## Table of minimum direct gap and volume per atom for crystals that contain barium

The following table gives calculated values of minimum direct gap and volume per atom for 7 crystals that contain barium. All calculations used LDA+U and were run in VASP.

| crystal | structure | minimum direct gap (eV) | volume per atom (Å³) |
|---|---|---|---|
| BaSnO3 | cubic perovskite | 1.5 | 13.8 |
| BaTi2PbO6 | P4/mmm | 2.4 | 12.3 |
| BaSrHf2O6 | P4/mmm | 3.8 | 13.7 |
| BaSn2PbO6 | P4/mmm | 2.1 | 13.5 |
| BaZr2PbO6 | P4/mmm | 3.5 | 14.2 |
| BaHf2PbO6 | P4/mmm | 3.7 | 13.8 |
| Ba2HfTiO6 | P4/mmm | 2.6 | 13.3 |

The largest volume per atom in the table belongs to BaZr2PbO6, with 14.2 Å³. The smallest belongs to BaTi2PbO6, with 12.3 Å³. Plotting the minimum direct gap against the volume per atom for these entries gives no recognizable trend.